Table of Debye temperature and density for crystals of four elements

For 14 crystals of four elements the Debye temperature and density were computed with PBE, using the unnamed plane-wave code, and the results are listed below.

| crystal | structure | elastic Debye temperature (K) | density (g/cm³) |
|---|---|---|---|
| Cu3AgSO | R3m | 161.18 | 5.582 |
| Li2NbVO6 | R-3 | 743.78 | 4.175 |
| Pb4TeSeS2 | R3m | 200.83 | 7.668 |
| MgZnGe4O10 | Amm2 | 543.65 | 5.048 |
| GaInCu2O4 | P-3m1 | 374.84 | 6.092 |
| HfAl2SnO6 | P4/mmm | 610.04 | 7.200 |
| TaWMoN3 | R3 | 566.24 | 13.275 |
| Y2Sc3GaN6 | R3 | 458.58 | 4.435 |
| RbTlSnF6 | P3m1 | 136.37 | 5.239 |
| Li2TaAsO6 | R-3 | 655.95 | 6.157 |
| SrCaNb2O6 | P4/mmm | 533.53 | 5.149 |
| Mg3ZnSn2O8 | R-3m | 509.04 | 5.090 |
| Ba2Hf2S3O3 | Fmmm | 382.34 | 6.486 |
| NiPd2IrGe2 | P2_1/m | 262.72 | 11.280 |

The Debye temperature does not say much about the density here. The two do not follow any clear pattern.